Listed here are 7 films with (11-20) faces together with their work function, surface energy and density of states near the Fermi level, each value having been calculated at the r2SCAN level in GPAW 26.7.0.

```
crystal       crystal structure   film  work function (eV)  surface energy (J/m²)  DOS within 0.2 eV of the Fermi level (states/eV per atom)
SnC(11-20)                 R-3m  7.1 Å                4.07                   0.50                                                        0.2
Nb2C(11-20)           CdI2 type  6.2 Å                3.28                   3.23                                                        0.8
WMoC2(11-20)              P-6m2  8.7 Å                4.50                   3.74                                                        0.4
NbVC(11-20)                P3m1  7.5 Å                3.39                   3.19                                                        0.7
NbVCO(11-20)                R3m  9.1 Å                3.67                   2.48                                                        0.6
NbS(11-20)              WC type  4.9 Å                3.94                   1.04                                                        0.2
AlB2(11-20)              P6/mmm  9.0 Å                4.86                   2.14                                                        0.2
```

A higher density of states near the Fermi level is usually accompanied by a smaller work function in this table. Not every pair follows the trend. WMoC2(11-20), whose density of states near the Fermi level is higher than that of NbS(11-20) (0.4 states/eV per atom versus 0.2 states/eV per atom), has a work function of 4.50 eV, which is larger than the 3.94 eV found for NbS(11-20).